## Minimum direct gap, surface energy and electron affinity across films with (010) faces

Calculations with PBEsol, run in VASP, supply the minimum direct gap, surface energy and electron affinity of the 13 films with (010) faces in the table.

```
crystal             crystal structure    film  minimum direct gap (eV)  surface energy (J/m²)  electron affinity (eV)
SrSnO2(010)                    P2_1/m   6.6 Å                     2.40                   0.55                     1.8
Na2SO4(010)                      Fddd   7.3 Å                     4.30                   0.45                     2.0
NaLi2Sc3N3Cl3(010)                 Cm  15.0 Å                     2.93                   1.08                     2.1
LaYSc2O6(010)                      Cm   3.5 Å                     2.93                   1.08                     2.3
CaC2(010)                        C2/c   4.1 Å                     3.38                   0.84                     2.6
KIO3(010)                      P2_1/m  12.7 Å                     3.47                   0.16                     2.7
ZrS2(010)                      P2_1/c   6.3 Å                     1.04                   1.05                     3.6
Ga3InSbAs3(010)                    Cm   4.2 Å                     1.62                   0.46                     3.7
Na2CdSnSe4(010)                  C2/m   8.0 Å                     1.51                   0.26                     3.9
GeSnTeSe(010)                      Cm   8.4 Å                     0.72                   0.28                     4.0
Al3Ga3Sb2As3P(010)                 Cm  18.4 Å                     0.94                   0.66                     4.3
In2SbAs(010)                       Cm  20.1 Å                     0.30                   0.49                     4.4
ZnGeN2(010)                    Pna2_1  16.0 Å                     1.67                   1.80                     4.4
```

At the top of the range in minimum direct gap stands Na2SO4(010) with 4.30 eV. At the bottom stands In2SbAs(010) with 0.30 eV. The table shows a tendency for the electron affinity to decrease as the minimum direct gap increases.

KIO3(010) and SrSnO2(010) run against this trend: KIO3(010) has the larger minimum direct gap (3.47 eV against 2.40 eV), yet its electron affinity is larger, 2.7 eV against 1.8 eV. Of the crystals in the table, 4 contain oxygen. Their mean minimum direct gap is 3.27 eV, against 1.57 eV for the remainder.